Below are 6 crystals of space group I4/mmm with their density of states near the Fermi level, degree of spin polarisation near the Fermi level, formation energy and net spin moment per atom. Every value comes from a BEEF-vdW calculation in VASP 6.6.1.

```
crystal,DOS within 0.2 eV of the Fermi level (states/eV per atom),degree of spin polarisation (%),formation energy (eV/atom),net moment per atom (μB)
Ti3Cu4,0.51,3.07,-0.11,0.062
Fe2CoPt5,0.79,40.55,-0.18,1.270
MnFe2Pt5,0.83,33.29,-0.23,1.513
Fe2NiPt5,1.01,51.70,-0.19,1.148
Ti3Co4,1.06,41.67,-0.18,0.668
Fe2PdPt5,1.06,42.76,-0.18,1.110
```

Fe2NiPt5 has the highest degree of spin polarisation near the Fermi level in the table, 51.70 %, and Ti3Cu4 has the lowest, at 3.07 %. In general, the degree of spin polarisation near the Fermi level is higher where the density of states near the Fermi level is higher, though not in every case. Compare Ti3Co4 with Fe2NiPt5: a higher density of states near the Fermi level for Ti3Co4 (1.06 states/eV per atom against 1.01 states/eV per atom) comes with a lower degree of spin polarisation near the Fermi level (41.67 % against 51.70 %).